Each row of the table is one of 9 crystals that contain caesium, and the columns give the density and minimum direct gap. These values were obtained by calculation with PBEsol in VASP.

| crystal | structure | density (g/cm³) | minimum direct gap (eV) |
|---|---|---|---|
| CsInSe3 | P2_1/c | 4.65 | 1.4 |
| CsAgH2 | R-3m | 6.14 | 0.5 |
| CsNaF2 | R-3m | 4.27 | 5.6 |
| Cs2ScAuCl6 | P-3m1 | 4.20 | 2.1 |
| CsAuO2 | Cmcm | 6.22 | 1.8 |
| CsRbZrI3Br3 | C2 | 4.45 | 1.9 |
| Cs2SeCl6 | Fm-3m | 3.43 | 2.8 |
| CsGeBr3 | cubic perovskite | 4.53 | 0.3 |
| Cs2LiAlH6 | Fm-3m | 3.54 | 2.7 |

A crystal with a larger minimum direct gap will, more often than not, have a lower density. CsAuO2 and CsGeBr3 run against this tendency. CsAuO2 has the larger minimum direct gap of the two (1.8 eV and 0.3 eV), while its density is higher (6.22 g/cm³ and 4.53 g/cm³). CsNaF2 and Cs2LiAlH6 break the trend as well: CsNaF2 has the larger minimum direct gap (5.6 eV against 2.7 eV), yet its density of 4.27 g/cm³ is higher than the 3.54 g/cm³ of Cs2LiAlH6. Start by finding the ends of the range. CsNaF2 has the largest minimum direct gap in the table, 5.6 eV, and CsGeBr3 has the smallest minimum direct gap, 0.3 eV.